**Tungsten-doped crystals: change in volume per atom and substitution energy**

We ran r2SCAN calculations in VASP for 10 tungsten-doped crystals, and the table gives their change in volume per atom and substitution energy.

```
crystal,crystal structure,defect,change in volume (%),substitution energy (eV)
CrB,Cmcm,"W-doped, cell of 24 atoms",2.5,0.26
CoSi2,fluorite,"W-doped, cell of 24 atoms",2.2,1.02
SrTiO3,I4/mcm,"W-doped, cell of 40 atoms",1.0,9.17
Pd,fcc,"W-doped, cell of 27 atoms",0.0,-1.30
Cs2ReCl6,Fm-3m,"W-doped, cell of 36 atoms",0.0,-0.41
TaNbAl12Mo2,Pmmm,"W-doped, cell of 32 atoms",0.0,0.45
Ti2MoSi2,P4/mbm,"W-doped, cell of 30 atoms",-0.1,0.24
Zr3Ti2Si3,P6_3/mcm,"W-doped, cell of 32 atoms",-0.5,0.70
Zr4Co7Si6,Im-3m,"W-doped, cell of 34 atoms",-1.2,2.45
ZrCr2,cubic Laves,"W-doped, cell of 24 atoms",-1.9,0.20
```

Of all entries, W-doped SrTiO3 has the highest substitution energy (9.17 eV) and W-doped Pd the lowest substitution energy (-1.30 eV). We see no clear relation between the change in volume per atom and the substitution energy here. A mean substitution energy of 3.37 eV holds for the 3 crystals that contain titanium, compared with 0.38 eV for the others.

Here the defects carry no charge, and their energies refer to exchange of atoms with the pure elements.